Point defects in crystals that contain selenium, gap between filled and empty levels and defect formation energy from calculation

Listed are 15 point defects in crystals that contain selenium with their gap between filled and empty levels and defect formation energy, as calculated with r2SCAN+D3(BJ) in VASP 6.6.1.

| crystal | crystal structure | defect | gap between filled and empty levels (eV) | defect formation energy (eV) |
|---|---|---|---|---|
| ZrSeS | P3m1 | S-on-Se antisite (site 1 of 3), cell of 36 atoms | 0.7 | -0.5 |
| SnSeS | P6_3mc | S-on-Sn antisite, cell of 24 atoms | 1.0 | 2.9 |
| Mo2SeS3 | Pm | Mo vacancy (next to 4 S and 2 Se), cell of 35 atoms | 0.2 | 7.0 |
| Ga8Se5S3 | P3m1 | Se vacancy (site 4 of 5), cell of 47 atoms | 0.8 | 3.0 |
| Mo4Se7S | Pm | H interstitial, cell of 25 atoms | 0.0 | 1.2 |
| SbSeI | Pnma | I interstitial, cell of 25 atoms | 0.0 | 2.3 |
| ZrSnSe4 | P-3m1 | Li interstitial, cell of 25 atoms | 0.0 | -1.9 |
| Zr2Hf3Se7S3 | P3m1 | Se vacancy (site 2 of 7), cell of 44 atoms | 0.0 | 3.6 |
| Mo2TeSeS2 | P3m1 | Mo vacancy (next to 3 S and 3 Se), cell of 23 atoms | 0.0 | 5.9 |
| In4Se3S | P3m1 | Se-on-S antisite, cell of 32 atoms | 0.9 | 0.1 |
| Zr2TiSe4S2 | P3m1 | Zr vacancy (next to 3 S and 3 Se), cell of 35 atoms | 0.2 | 7.0 |
| Se | P3_121 | Se interstitial, cell of 28 atoms | 1.0 | 1.2 |
| ZrTiSeS3 | P3m1 | Cu interstitial, cell of 25 atoms | 0.0 | 0.0 |
| Bi2TeSe2 | R-3m | Se vacancy, cell of 34 atoms | 0.5 | 1.9 |
| WMoSe2S2 | Cm | S-on-Se antisite (site 4 of 4), cell of 24 atoms | 0.9 | -0.5 |

Here defect formation energy gives no clear indication of gap between filled and empty levels.

The energies refer to neutral defects and to the exchange of atoms with the pure elements.